Below are the distance to the site's neighbours and change in volume per atom of 9 point defects in crystals that contain hafnium. The values are results of PBE+D3(BJ) calculations carried out with VASP.

```
crystal      crystal structure                                                              defect  mean distance to neighbours (Å)  change in volume (%)
ZrHf2SnS8                 P2/m                                          Ti-doped, cell of 24 atoms                             2.46                  -2.1
ZrHf2SeS5                 P3m1                                                             12.5% V                             2.49                  -1.7
HfSe2                CdI2 type                     5.56% P, −1% biaxial strain in the (0001) plane                             2.52                  -0.3
ZrHf2Te3Se3               P3m1                                                            8.33% Cl                             2.66                  -0.6
HfSnSe4                  P-3m1                                          Cl-doped, cell of 24 atoms                             2.68                  -0.9
HfSn4S10                 P-3m1                                                            3.33% Sb                             2.92                   1.0
Hf2SnTe6                 P-3m1                                          In-doped, cell of 36 atoms                             2.92                  -0.3
HfTiS4                   P-3m1                                          Bi-doped, cell of 24 atoms                             2.96                   2.9
HfTe2                CdI2 type  Bi-doped, −2% biaxial strain in the (0001) plane, cell of 27 atoms                             2.98                   0.1
```

With 2.98 Å, Bi-doped HfTe2 has the largest distance to the site's neighbours in the table, while Ti-doped ZrHf2SnS8 has the smallest, 2.46 Å. Crystals with a larger change in volume per atom mostly also have a larger distance to the site's neighbours. HfSe2 with 5.56% P has a larger change in volume per atom than Cl-doped HfSnSe4 (-0.3 % against -0.9 %), but its distance to the site's neighbours is smaller (2.52 Å against 2.68 Å). Of the crystals in the table, 3 contain zirconium. Their mean distance to the site's neighbours is 2.54 Å, while that of the others is 2.83 Å.